Calculated band gap and electron affinity of films that contain phosphorus

The following table contains the calculated band gap and electron affinity for 13 films that contain phosphorus. All values were obtained with r2SCAN+rVV10 in the unnamed plane-wave code.

```
crystal            crystal structure    film  band gap (eV)  electron affinity (eV)
BeCdSn2P4(100)                   I-4  14.2 Å            0.2                    4.73
Al4SbAsP2(11-20)                 R3m   6.0 Å            0.3                    5.01
CoP2(010)                     P2_1/c   5.5 Å            0.5                    4.94
BP(110)                  zinc blende  16.1 Å            0.6                    5.11
HgP4(010)                     P2_1/c  13.0 Å            0.7                    4.40
In6SbAs2P3(10-10)               P31m   6.4 Å            1.2                    4.25
LaZnPO(100)                   P4/nmm  10.0 Å            1.2                    2.83
ZnSnAsP(010)                      Cc   4.1 Å            1.2                    4.23
Al2PN(11-20)                    P3m1  10.5 Å            1.4                    3.82
AlGaIn3P5(010)                    Cm   8.1 Å            1.6                    4.04
Ga3As2P(100)                   I-4m2   4.0 Å            1.9                    3.61
GaP(110)                 zinc blende   3.9 Å            2.1                    3.70
Al3GaP2N2(11-20)                P3m1   3.5 Å            3.0                    3.02
```

The band gap tended to be smaller where the electron affinity was larger, with some exceptions. The trend was broken by BP(110) and BeCdSn2P4(100): although the electron affinity was larger for BP(110) (5.11 eV) than for BeCdSn2P4(100) (4.73 eV), the band gap of BP(110) was larger, at 0.6 eV against 0.2 eV. For the 4 crystals that contain gallium, the electron affinity averaged 3.59 eV. The other crystals averaged 4.37 eV. The electron affinity ranged from 2.83 eV for LaZnPO(100) to 5.11 eV for BP(110).